### Lattice parameter c and minimum direct gap of crystals of space group P3 that contain oxygen

This page collects 10 crystals of space group P3 that contain oxygen together with their lattice parameter c and minimum direct gap, which we calculated with PBEsol using GPAW 26.7.0.

```json
[
  {"crystal": "SiGePb2O8", "c (Å)": 9.790, "minimum direct gap (eV)": 1.4},
  {"crystal": "SiGeSn2O8", "c (Å)": 9.594, "minimum direct gap (eV)": 2.7},
  {"crystal": "HfSi2PbO8", "c (Å)": 9.584, "minimum direct gap (eV)": 1.9},
  {"crystal": "HfTiSi2O8", "c (Å)": 9.345, "minimum direct gap (eV)": 4.3},
  {"crystal": "HfSi2GeO8", "c (Å)": 9.326, "minimum direct gap (eV)": 4.4},
  {"crystal": "Si2GeSnO8", "c (Å)": 9.205, "minimum direct gap (eV)": 3.4},
  {"crystal": "Si3SnO8", "c (Å)": 9.054, "minimum direct gap (eV)": 3.5},
  {"crystal": "HfSi2CO8", "c (Å)": 8.965, "minimum direct gap (eV)": 4.9},
  {"crystal": "TiSi3O8", "c (Å)": 8.952, "minimum direct gap (eV)": 4.4},
  {"crystal": "Ba3Si6N4O9", "c (Å)": 6.767, "minimum direct gap (eV)": 4.7}
]
```

Looking at the minimum direct gap, the values span from 1.4 eV for SiGePb2O8 to 4.9 eV for HfSi2CO8. On the whole, the lattice parameter c runs against the minimum direct gap: where the minimum direct gap is larger, the lattice parameter c tends to be smaller. HfTiSi2O8 and Si2GeSnO8 break the pattern: HfTiSi2O8 has the larger minimum direct gap of the two (4.3 eV versus 3.4 eV), and still its lattice parameter c (9.345 Å) is larger than that of Si2GeSnO8 (9.205 Å).